Using w2dynamics at the PBEsol+DMFT level, the maximum lasting d-shell moment, maximum instantaneous d-shell moment and Sommerfeld coefficient were computed for 7 crystals of space group I4/mcm that contain nickel, and the table below reports them. Before these calculations, the crystal structures had been relaxed with a different method, r2SCAN. The calculations assume a paramagnet at 600 K. The mean atomic mass is not a calculated result. It follows directly from the chemical formula.

```
crystal  max. lasting moment of a d shell (μB)  max. instantaneous moment of a d shell (μB)  Sommerfeld coefficient γ (mJ/(K²·mol of atoms))  mean atomic mass (u)
Al5Ni                                     0.02                                        0.969                                             0.48                 32.27
Al2Ni                                     0.01                                        0.945                                             0.94                 37.55
Ni2B                                      0.07                                        1.040                                             1.84                 42.73
Hf2Ni                                     0.03                                        1.043                                             2.05                138.56
Zr2Ni                                     0.03                                        1.039                                             2.60                 80.38
Ta2Ni                                     0.05                                        1.083                                             2.65                140.20
Ti2Ni                                     0.25                                        1.675                                             3.77                 51.48
```

Across the table, crystals with a larger maximum instantaneous d-shell moment mostly have a larger Sommerfeld coefficient as well, although the link is not strict. The comparison between Al5Ni and Al2Ni departs from this pattern, since Al5Ni has the larger maximum instantaneous d-shell moment, 0.969 μB against 0.945 μB, while its Sommerfeld coefficient is smaller, 0.48 mJ/(K²·mol of atoms) against 0.94 mJ/(K²·mol of atoms).